**Computed values: mean nearest-neighbour distance and band gap of crystals that contain gallium**

The unnamed code was used with r2SCAN to calculate the mean nearest-neighbour distance and band gap of 11 crystals that contain gallium. The table gives the results.

| crystal | mean nearest-neighbour distance (Å) | band gap (eV) |
|---|---|---|
| ScZnGaO4 (R3m) | 1.964 | 2.9 |
| GaIn3N4 (P3m1) | 2.074 | 0.3 |
| Ga2SbAs (Cm) | 2.514 | 0.1 |
| Ga7In (I4/mmm) | 2.888 | 0.0 |
| MnGa4 (Im-3m) | 2.402 | 0.0 |
| Ga4Bi3Sb (P-43m) | 2.706 | 0.0 |
| Ga2BiSb (P-4m2) | 2.689 | 0.0 |
| Ga4Sb3As (Cm) | 2.562 | 0.0 |
| Ga3In5 (Fmmm) | 3.084 | 0.0 |
| GaBi (rock salt) | 2.966 | 0.0 |
| GaIn5Sb6 (P3m1) | 2.793 | 0.0 |

The mean nearest-neighbour distance tends to fall as the band gap rises. It is mostly smaller where the band gap is larger. Check Ga2SbAs and MnGa4 for yourself. Ga2SbAs has the larger band gap (0.1 eV, against 0.0 eV for MnGa4), yet its mean nearest-neighbour distance (2.514 Å) is larger than that of MnGa4 (2.402 Å). For Ga3In5, the mean nearest-neighbour distance is 3.084 Å. No other crystal here reaches that. At the other end stands ScZnGaO4, with 1.964 Å.